Crystals of space group Imm2: density, volume per atom and effective electron mass

The following table gives the density, volume per atom and effective electron mass of 11 crystals of space group Imm2, as calculated with PBEsol in VASP. The column for the mean atomic mass was determined by the formula of each compound, not by the calculations.

```
crystal        density (g/cm³)  volume per atom (Å³)  mean atomic mass (u)  electron mass (mₑ)
Ga5As4P                   5.10                22.127                 67.93                0.04
AlGa4As4P                 4.76                22.195                 63.65                0.06
YAlInN3                   6.37                11.842                 45.45                0.17
Mg2Cd3O5                  5.39                14.357                 46.58                0.17
Y2ScAlInN5                5.87                12.291                 43.46                0.32
Sc2Ga2InN5                6.37                10.794                 41.42                0.35
YAl3InN5                  5.65                10.425                 35.47                0.43
Sc2AlGaInN5               5.82                10.591                 37.15                0.44
BaSr2CaZr4O12             5.29                14.274                 45.48                0.73
LuYAl2O6                  6.87                10.003                 41.38                0.77
NaNO2                     2.16                13.264                 17.25                2.82
```

The largest volume per atom in the table was found for AlGa4As4P (22.195 Å³), the smallest for LuYAl2O6 (10.003 Å³). In most cases, a higher mean atomic mass was accompanied by a larger volume per atom. A comparison of Sc2Ga2InN5 and NaNO2 gave a contrary result: Sc2Ga2InN5 had a higher mean atomic mass (41.42 u, against 17.25 u for NaNO2), but its volume per atom was smaller (10.794 Å³, against 13.264 Å³). Separating the 6 crystals that contain nitrogen from the others gave a mean volume per atom of 11.534 Å³ for the former and 16.591 Å³ for the latter.

Calculations of this kind did not establish whether all of these crystals could be made, and some of them existed only on paper.